**Crystals of space group Cm: calculated density and volume per atom**

Here are the density and volume per atom I calculated for 14 crystals of space group Cm, using PET-OMat-S as implemented in UPET 0.3.1.

| crystal | density (g/cm³) | volume per atom (Å³) |
|---|---|---|
| Al4SbAs3 | 3.76 | 25.11 |
| Si3Ge4Sn | 4.30 | 23.80 |
| LaScTa2S8 | 4.50 | 24.65 |
| Ag2As2Te3S3 | 4.62 | 30.35 |
| ScAl2GaInN5 | 4.66 | 12.61 |
| Al3In3Sb4AsP | 4.66 | 30.25 |
| Al5In3N8 | 4.92 | 12.48 |
| Si3Sn2C5 | 5.03 | 12.61 |
| Ge2TeS | 5.07 | 24.98 |
| Zn3GeO4 | 5.12 | 13.49 |
| Al2Sb6PN7 | 5.59 | 16.97 |
| FeCoNi4B6 | 7.21 | 7.95 |
| TaNbCN | 11.00 | 11.32 |
| WMoN2 | 12.63 | 10.12 |

The density tends to move opposite to the volume per atom, in the sense that crystals whose volume per atom is larger mostly have a lower density. Not every pair fits, though. Al2Sb6PN7 has a volume per atom of 16.97 Å³ and Al5In3N8 one of 12.48 Å³, so Al2Sb6PN7 is the one with the larger volume per atom, and still its density of 5.59 g/cm³ is higher than the 4.92 g/cm³ of Al5In3N8. Al2Sb6PN7 has the larger volume per atom, yet it is denser than Al5In3N8. This follows from its heavier atoms, 57.10 u on average against 36.96 u, since density is simply mean atomic mass over volume per atom. The volume per atom ranges from 7.95 Å³ for FeCoNi4B6 up to 30.35 Å³ for Ag2As2Te3S3. The 3 crystals that contain arsenic have a mean volume per atom of 28.57 Å³, while the others average 15.54 Å³.